**Crystals that contain sulfur: net spin moment per atom and degree of spin polarisation near the Fermi level**

Below you will find 16 crystals that contain sulfur, together with their net spin moment per atom and degree of spin polarisation near the Fermi level. These numbers were calculated using SIESTA and LDA. The mean atomic mass is fixed by the formula alone, so it does not depend on the calculations.

```json
[
  {"crystal": "CrCdS2", "structure": "R3m", "net moment per atom (μB)": 1.00, "mean atomic mass (u)": 57.1, "degree of spin polarisation (%)": 100},
  {"crystal": "CuSO4", "structure": "F-43m", "net moment per atom (μB)": 0.16, "mean atomic mass (u)": 26.6, "degree of spin polarisation (%)": 95},
  {"crystal": "VPtS4", "structure": "P2/m", "net moment per atom (μB)": 0.18, "mean atomic mass (u)": 62.4, "degree of spin polarisation (%)": 72},
  {"crystal": "VSnSeS3", "structure": "P3m1", "net moment per atom (μB)": 0.18, "mean atomic mass (u)": 57.5, "degree of spin polarisation (%)": 64},
  {"crystal": "MnZnS2", "structure": "P4/mmm", "net moment per atom (μB)": 1.02, "mean atomic mass (u)": 46.1, "degree of spin polarisation (%)": 29},
  {"crystal": "MnS", "structure": "P4/nmm", "net moment per atom (μB)": 0.49, "mean atomic mass (u)": 43.5, "degree of spin polarisation (%)": 24},
  {"crystal": "Mn2TlS2", "structure": "I4/mmm", "net moment per atom (μB)": 0.18, "mean atomic mass (u)": 75.7, "degree of spin polarisation (%)": 24},
  {"crystal": "MnCu2SnS4", "structure": "I-42m", "net moment per atom (μB)": 0.55, "mean atomic mass (u)": 53.6, "degree of spin polarisation (%)": 21},
  {"crystal": "VSn2Se3S3", "structure": "Cm", "net moment per atom (μB)": 0.03, "mean atomic mass (u)": 69.1, "degree of spin polarisation (%)": 20},
  {"crystal": "CrS2", "structure": "I-42d", "net moment per atom (μB)": 0.58, "mean atomic mass (u)": 38.7, "degree of spin polarisation (%)": 17},
  {"crystal": "NbCrS4", "structure": "Cmmm", "net moment per atom (μB)": 0.33, "mean atomic mass (u)": 45.5, "degree of spin polarisation (%)": 16},
  {"crystal": "VMoSeS3", "structure": "P3m1", "net moment per atom (μB)": 0.10, "mean atomic mass (u)": 53.7, "degree of spin polarisation (%)": 16},
  {"crystal": "TlCo2S2", "structure": "I4/mmm", "net moment per atom (μB)": 0.28, "mean atomic mass (u)": 77.3, "degree of spin polarisation (%)": 10},
  {"crystal": "CdCoS2", "structure": "R3m", "net moment per atom (μB)": 0.23, "mean atomic mass (u)": 58.9, "degree of spin polarisation (%)": 9},
  {"crystal": "TiVSeS3", "structure": "P3m1", "net moment per atom (μB)": 0.02, "mean atomic mass (u)": 45.7, "degree of spin polarisation (%)": 7},
  {"crystal": "V3S4", "structure": "C2/m", "net moment per atom (μB)": 0.21, "mean atomic mass (u)": 40.2, "degree of spin polarisation (%)": 3}
]
```

In this table, the degree of spin polarisation near the Fermi level and the net spin moment per atom show no clear relation to each other. The degree of spin polarisation near the Fermi level ranges from 3 % for V3S4 up to 100 % for CrCdS2.